Films with (100) faces: work function, density of states near the Fermi level and mean nearest-neighbour distance

The table covers 10 films with (100) faces. Their work function, density of states near the Fermi level and mean nearest-neighbour distance were not measured but calculated, using r2SCAN as implemented in the unnamed plane-wave code.

```
crystal         crystal structure                     film  work function (eV)  DOS within 0.2 eV of the Fermi level (states/eV per atom)  mean nearest-neighbour distance (Å)
Rh5Ir(100)                      –  13 Å, Rh at the surface                5.07                                                        1.3                               2.6551
Th3LaNi4(100)                   –  14 Å, La at the surface                2.26                                                        1.0                               2.7396
Th3HfNi4(100)                   –  14 Å, Hf at the surface                3.24                                                        0.9                               2.6892
ThGe2(100)                   Cmmm                    8.0 Å                4.09                                                        0.9                               2.7338
Ba2IrO4(100)               I4/mmm                    4.0 Å                2.61                                                        0.6                               2.1614
WMo5(100)                    P2/m                   10.8 Å                3.98                                                        0.6                               2.5874
RuWO4(100)                   Cmmm                   13.6 Å                5.81                                                        0.6                               1.9113
Cu3SbTe4(100)               I-42m                   15.1 Å                5.09                                                        0.5                               2.5637
NbSiAs(100)                     –  10 Å, As at the surface                4.45                                                        0.4                               2.5722
HfTiSi3Ge(100)                 C2                    8.6 Å                4.09                                                        0.4                               2.5587
```

In most pairs of crystals, the one with the higher density of states near the Fermi level also had the larger mean nearest-neighbour distance. Not every pair followed it. RuWO4(100) had a higher density of states near the Fermi level than NbSiAs(100) (0.6 states/eV per atom against 0.4 states/eV per atom), but a mean nearest-neighbour distance of 1.9113 Å, which was smaller than the 2.5722 Å of NbSiAs(100). The 3 crystals that contain thorium had a mean density of states near the Fermi level of 0.9 states/eV per atom, the others one of 0.6 states/eV per atom.